### Films that contain gallium: electron affinity, band gap and ionisation energy

The table below lists the electron affinity, band gap and ionisation energy of 7 films that contain gallium. All values were calculated with PBEsol+D3(BJ) in SIESTA. Be aware that the structures were not relaxed with the same method. The relaxation was done earlier with PBEsol.

| crystal | crystal structure | film | electron affinity (eV) | band gap (eV) | ionisation energy (eV) |
|---|---|---|---|---|---|
| Ga2O3(100) | C2/m | 17.9 Å | 4.93 | 2.1 | 7.05 |
| Ga3As2P(100) | Pmn2_1 | 4.0 Å | 3.58 | 1.7 | 5.26 |
| GaIn2P3(100) | I-4m2 | 4.0 Å | 3.64 | 1.6 | 5.23 |
| InGaZnO4(11-20) | R3m | 8.3 Å | 4.64 | 1.5 | 6.13 |
| GaIn3N4(010) | Cm | 6.9 Å | 4.59 | 0.8 | 5.37 |
| AlGa2Sb3(100) | Imm2 | 8.7 Å | 3.91 | 0.6 | 4.56 |
| Ga2AsP(11-20) | R3m | 5.9 Å | 4.88 | 0.2 | 5.10 |

The band gap spans a range from 0.2 eV for Ga2AsP(11-20) up to 2.1 eV for Ga2O3(100), which mark the smallest and largest values in the set. There is a general tendency for a higher ionisation energy to go with a larger band gap. Do not expect it to hold for every pair. A case that breaks the pattern is InGaZnO4(11-20). Its ionisation energy of 6.13 eV is higher than the 5.26 eV of Ga3As2P(100), and yet its band gap, at 1.5 eV, is smaller than the 1.7 eV of Ga3As2P(100).